# Crystals that contain antimony: calculated density, formation energy and volume per atom

The values in the table below are the density, formation energy and volume per atom of 9 crystals that contain antimony, calculated with PET-MAD-S 1.6 using UPET 0.3.1.

| crystal | structure | density (g/cm³) | formation energy (eV/atom) | volume per atom (Å³) |
|---|---|---|---|---|
| In3Ag5Sb4 | Pmm2 | 8.04 | 0.09 | 23.594 |
| BiSbTe4 | C2/m | 6.96 | −0.07 | 33.435 |
| Zn3SbP | Pmm2 | 5.53 | −0.09 | 20.961 |
| Ga4Sb3As | P3m1 | 5.45 | −0.25 | 27.398 |
| Al2In2SbAs5 | R3m | 4.77 | −0.26 | 27.148 |
| GaInSbAs | Pmn2_1 | 5.57 | −0.28 | 28.405 |
| AlIn3SbP3 | Pmm2 | 4.60 | −0.36 | 26.458 |
| K4Ag2BiSb | Amm2 | 4.18 | −0.47 | 34.938 |
| Al4SbP3 | Amm2 | 2.96 | −0.54 | 22.611 |

In3Ag5Sb4 comes out with the highest formation energy in the table (0.09 eV/atom), and Al4SbP3 with the lowest formation energy (−0.54 eV/atom). The density and the formation energy broadly go together here, so that a higher density usually comes with a higher formation energy.

Not every pair fits, though. GaInSbAs has a density of 5.57 g/cm³ and Ga4Sb3As one of 5.45 g/cm³, so GaInSbAs is the one with the higher density, and still its formation energy of −0.28 eV/atom is lower than the −0.25 eV/atom of Ga4Sb3As. Among the crystals that contain aluminium, of which there are 3, the mean formation energy comes to −0.39 eV/atom. The other crystals have a mean of −0.18 eV/atom.